We take 6 crystals of space group P2_12_12 and compare their band gap, lattice parameter a and lattice parameter b, calculated with PBEsol using Quantum ESPRESSO 7.5. The formula alone gives the mean atomic mass. It does not depend on the calculations. The band gaps here come from PBEsol, which usually puts them below the measured values.

```
crystal  band gap (eV)   a (Å)  mean atomic mass (u)  b (Å)
SiGeO4           3.345  4.1985                    27  4.645
NbAlO4           2.287  4.4955                    31  4.940
HfTiO4           2.742  4.6984                    48  5.071
HfO2             3.797  5.1179                    70  5.142
ZrHfO4           4.412  4.9340                    56  5.187
FeSeS            0.479  4.5603                    56  5.524
```

A higher mean atomic mass usually comes with a larger lattice parameter a here, with some exceptions. Compare FeSeS and HfTiO4. The mean atomic mass of FeSeS is higher (56 u against 48 u), but its lattice parameter a is smaller (4.5603 Å against 4.6984 Å). The mean lattice parameter a is 4.9168 Å for the 3 crystals that contain hafnium and 4.4181 Å for all the others.